The table lists the maximum atomic spin moments of 9 crystals that contain oxygen, calculated with r2SCAN in VASP. These calculations start from structures relaxed with PBE. The column for mean atomic mass comes from the formula, not from the calculations.

```
crystal      structure  max. spin moment of an atom (μB)  mean atomic mass (u)
FeO2             Fd-3m                             1.874                 29.28
TaV2MoO6            R3                             2.121                 47.48
V3O4             Fd-3m                             2.153                 30.97
TaCrO4            Cmmm                             2.833                 49.49
Fe2BiSbO6           Cm                             4.081                 53.84
MnCr2O4         spinel                             4.393                 31.85
Ti2MnCdO6          R-3                             4.486                 35.91
MnCdO2            R-3m                             4.509                 49.84
GdO        zinc blende                             6.984                 86.62
```

The maximum atomic spin moment ranges from 1.874 μB for FeO2 to 6.984 μB for GdO. The maximum atomic spin moment and the mean atomic mass tend to rise together: a larger maximum atomic spin moment usually comes with a higher mean atomic mass.

The tendency does not hold for MnCr2O4 and TaV2MoO6. Although MnCr2O4 has a larger maximum atomic spin moment (4.393 μB against 2.121 μB), its mean atomic mass of 31.85 u is lower than the 47.48 u of TaV2MoO6. Ti2MnCdO6 and TaCrO4 also go against the tendency. With 4.486 μB, Ti2MnCdO6 has a larger maximum atomic spin moment than TaCrO4 with 2.833 μB. Its mean atomic mass is nevertheless lower: 35.91 u against 49.49 u. The calculations do not tell us if every crystal here can be made. Some of them have not been made and exist only on paper.